## A table of minimum direct gaps for crystals of four elements

Take 9 crystals of four elements. Their minimum direct gaps were worked out with MS2 in GPAW, and that is what the table shows. Before any of this, the structures had been relaxed with a different method, PBEsol. Keep in mind that the mean atomic mass is fixed by the formula and isn't calculated.

```
crystal     structure  mean atomic mass (u)  minimum direct gap (eV)
HfFe2MoSb2        R3m                   105                    0.655
MgZnHgTe3        P3m1                   112                    0.746
NaBiTeSe         P3m1                   110                    0.762
Sc2AlInN4      P4/mmm                    36                    1.233
LuMgAlO4         I4mm                    41                    2.104
BaZrAl2O6      P4/mmm                    38                    2.417
KNaLi2Te2        Pmma                    55                    2.572
ScAlGa2O6          R3                    31                    4.489
Li3Al2GaO6       C2/m                    20                    5.825
```

Of all the crystals here, the minimum direct gap is largest for Li3Al2GaO6 (5.825 eV) and smallest for HfFe2MoSb2 (0.655 eV). On the whole, the higher the mean atomic mass, the smaller the minimum direct gap, as a rule rather than without fail. Compare KNaLi2Te2 with Sc2AlInN4. The mean atomic mass is higher for KNaLi2Te2 (55 u against 36 u), but the minimum direct gap of KNaLi2Te2 is larger (2.572 eV against 1.233 eV). If you split the table, the 4 crystals that contain oxygen come to a mean minimum direct gap of 3.709 eV, and the rest to 1.194 eV.